### The change in volume per atom and maximum gap near the Fermi level of point defects in crystals that contain niobium from calculation

For 12 point defects in crystals that contain niobium, the change in volume per atom and maximum gap near the Fermi level were computed with VASP using r2SCAN. The values are collected in the table below.

| crystal | crystal structure | defect | change in volume (%) | max. gap near the Fermi level (eV) |
|---|---|---|---|---|
| Sc2TaNbO8 | Immm | 12.5% N | 1.8 | 0.5 |
| TaNbN2 | Imm2 | 20% Zr | 1.1 | 0.6 |
| NbFeSb | half-Heusler | Se-doped, cell of 24 atoms | -1.3 | 0.8 |
| NbTl3S4 | I-43m | 8.33% Hg | -1.3 | 1.4 |
| NbCu3Se4 | P-43m | Hf-doped, cell of 32 atoms | 0.7 | 1.5 |
| TaNbO5 | Immm | V-doped, cell of 28 atoms | -2.0 | 1.8 |
| LiNbO2 | P6_3/mmc | 25% Ti | -1.5 | 2.0 |
| BaNaHfNbO6 | F-43m | W-doped, cell of 40 atoms | -0.5 | 2.7 |
| LiNbO3 | R3c | Ga-doped, cell of 40 atoms | -0.5 | 2.7 |
| NbAlO4 | C2/m | 16.7% Sn | 0.9 | 3.1 |
| ScNbSi2O8 | I-4m2 | Hf-doped, cell of 48 atoms | 1.0 | 3.3 |
| ScNbO4 | P2/c | La-doped, cell of 24 atoms | 4.2 | 3.9 |

Within this set, La-doped ScNbO4 shows the largest change in volume per atom and V-doped TaNbO5 the smallest. Ordering the crystals by change in volume per atom does not bring any clear order into their values of maximum gap near the Fermi level. A mean change in volume per atom of 2.3 % holds for the 3 crystals that contain scandium, and one of -0.5 % for all other entries.